The rows hold 12 crystals of four elements. Their band gaps are calculated values, obtained with HSEsol in the unnamed code. The geometries come from an earlier relaxation with PBE. Unlike the other values, mean atomic mass is taken directly from the formula.

<table>
<tr><th>crystal</th><th>mean atomic mass (u)</th><th>band gap (eV)</th></tr>
<tr><td>Ca2ScTaO6 (P4/mmm)</td><td>40.21</td><td>3.25</td></tr>
<tr><td>ZrWSb2O2 (Cm)</td><td>91.76</td><td>0.00</td></tr>
<tr><td>LaHf2CuO6 (P4/mmm)</td><td>65.54</td><td>2.62</td></tr>
<tr><td>FeCuRh2F12 (P-1)</td><td>34.57</td><td>0.00</td></tr>
<tr><td>Au2BiSbSe4 (Cc)</td><td>130.07</td><td>1.37</td></tr>
<tr><td>Sc2InCuO4 (P-6m2)</td><td>41.53</td><td>0.00</td></tr>
<tr><td>Y2ScAl3N6 (C2/m)</td><td>32.31</td><td>1.78</td></tr>
<tr><td>Ca2HfRuO6 (P4/mmm)</td><td>45.57</td><td>0.00</td></tr>
<tr><td>RbKCd2O3 (R-3m)</td><td>56.77</td><td>0.83</td></tr>
<tr><td>Ti4SN4O (Cm)</td><td>29.56</td><td>2.68</td></tr>
<tr><td>YScInN3 (P3m1)</td><td>48.45</td><td>2.18</td></tr>
<tr><td>Cu2HgSnS4 (I-4)</td><td>71.83</td><td>0.47</td></tr>
</table>

The mean atomic mass does not follow the band gap in any clear way.